This table summarizes minimum direct gap, mean nearest-neighbour distance, effective electron mass and formation energy of 6 crystals that contain zirconium, as computed at the PBEsol level with GPAW 26.7.0.

```
crystal     structure  minimum direct gap (eV)  mean nearest-neighbour distance (Å)  electron mass (mₑ)  formation energy (eV/atom)
Zr3HfSe8        P-43m                      0.4                               2.6580                0.21                     -1.1008
ZrHfPb2O6        Pmm2                      2.4                               2.1309                0.32                     -2.5428
ZrGe3O8          C222                      2.6                               1.9153                0.39                     -2.0762
ZrSnS4            I-4                      1.5                               2.4077                0.67                     -0.7446
ZrHfTiSiO8         P2                      2.7                               1.8827                1.02                     -3.1217
ZrSe2          Pca2_1                      0.7                               2.6299                1.23                     -1.2472
```

With -0.7446 eV/atom, the formation energy of ZrSnS4 is the highest in the set. At the other end, ZrHfTiSiO8 has -3.1217 eV/atom. Where the formation energy is higher, the mean nearest-neighbour distance is usually larger too.

An exception is ZrGe3O8, whose formation energy of -2.0762 eV/atom exceeds that of ZrHfPb2O6 (-2.5428 eV/atom), yet whose mean nearest-neighbour distance (1.9153 Å) is smaller than that of ZrHfPb2O6 (2.1309 Å). A mean formation energy of -2.5802 eV/atom is found for the 3 crystals that contain oxygen. The remaining crystals average -1.0309 eV/atom.